Crystals of three elements: maximum atomic spin moments

For 6 crystals of three elements we have calculated the maximum atomic spin moments with HSE06, using the unnamed code, and the results are collected in the following table. The geometry of each crystal comes from an earlier relaxation with r2SCAN+rVV10, which is a different method from the one used here. The mean atomic mass needs no calculation of this kind, since the formula determines it.

```
crystal           mean atomic mass (u)  max. spin moment of an atom (μB)
MnSnSe4 (C2/m)                      82                              3.82
MnGeTe3 (R-3)                      102                              4.44
Ga2Fe2O5 (P-3m1)                    37                              3.65
Ga2Fe2S5 (P-3m1)                    46                              3.63
MnSb2F12 (P-1)                      35                              4.28
VSnSe4 (C2/m)                       81                              1.81
```

In this set of crystals, knowing the mean atomic mass tells us little about the maximum atomic spin moment. The two show no clear connection.